Each of the 13 crystals of space group Pmm2 that contain antimony in the table was calculated with PET-MAD-S 1.6 using UPET, and the columns give their volume per atom and density.

```
crystal        volume per atom (Å³)  density (g/cm³)
Al3InSb2P2                     25.9            4.014
Al5GaSb5As                     28.3            4.350
Al3In3Sb2AsP3                  26.0            4.454
GaSbAsP                        26.3            4.687
Al2In2Sb2AsP                   28.0            4.700
AlGaSbN                        18.2            5.289
Ga4SbAs3                       24.2            5.354
In4B4Sb5As3                    23.4            5.918
In4SbN3                        19.0            6.806
Ta3SbO10                       13.8            7.109
Al3Ag5Sb4                      21.1            7.277
AlAg6Sb                        18.1            9.112
Ag6SiSb                        18.1            9.161
```

The volume per atom ranges from 13.8 Å³ for Ta3SbO10 to 28.3 Å³ for Al5GaSb5As. The volume per atom and the density run roughly against each other: a larger volume per atom usually comes with a lower density. Al2In2Sb2AsP and Al3InSb2P2 show that the rule can fail. The volume per atom is larger for Al2In2Sb2AsP (28.0 Å³) than for Al3InSb2P2 (25.9 Å³), whereas the density is higher for Al2In2Sb2AsP (4.700 g/cm³) than for Al3InSb2P2 (4.014 g/cm³). Why is Al2In2Sb2AsP denser than Al3InSb2P2 when its volume per atom is larger? The mean atomic mass of Al2In2Sb2AsP is 79.13 u, against 62.65 u for Al3InSb2P2. Because density equals the mean atomic mass divided by the volume per atom, the heavier atoms of Al2In2Sb2AsP account for its higher density. The mean volume per atom is 26.0 Å³ for the 6 crystals that contain arsenic and 19.2 Å³ for all other crystals in the table. AlGaSbN and AlAg6Sb have nearly the same volume per atom (18.2 Å³ and 18.1 Å³), but clearly different values of density, 5.289 g/cm³ and 9.112 g/cm³.